## Overview of maximum atomic spin moment, density of states near the Fermi level and change in volume per atom in point defects in crystals that contain cobalt

This table lists the maximum atomic spin moment, density of states near the Fermi level and change in volume per atom of 8 point defects in crystals that contain cobalt, as calculated with LDA in VASP.

```
crystal    crystal structure                                             defect  max. spin moment of an atom (μB)  DOS within 0.4 eV of the Fermi level (states/eV per atom)  change in volume (%)
Al6Co                   R-3m                         Ga-doped, cell of 28 atoms                               0.4                                                       0.50                -0.069
Fe2CoNiB4                 Pm                                           6.25% Al                               0.5                                                       0.56                 3.472
Co2Pd              CdI2 type                         Ga-doped, cell of 27 atoms                               1.7                                                       1.08                 0.702
Co3Ni3Pt2              P-4m2  8.33% Cu, +0.8% biaxial strain in the (001) plane                               1.6                                                       1.31                 0.104
CoSi               CsCl type                                           12.5% In                               0.0                                                       0.75                 9.761
TiFeCoRe                P4mm                                             25% Hf                               0.3                                                       1.38                 2.071
MnCo2Si              Heusler                                             25% Fe                               2.6                                                       0.62                -0.663
HfMnCoNi               F-43m                                             25% Fe                               2.9                                                       0.91                -0.050
```

For this set of crystals, density of states near the Fermi level and change in volume per atom vary without any clear connection.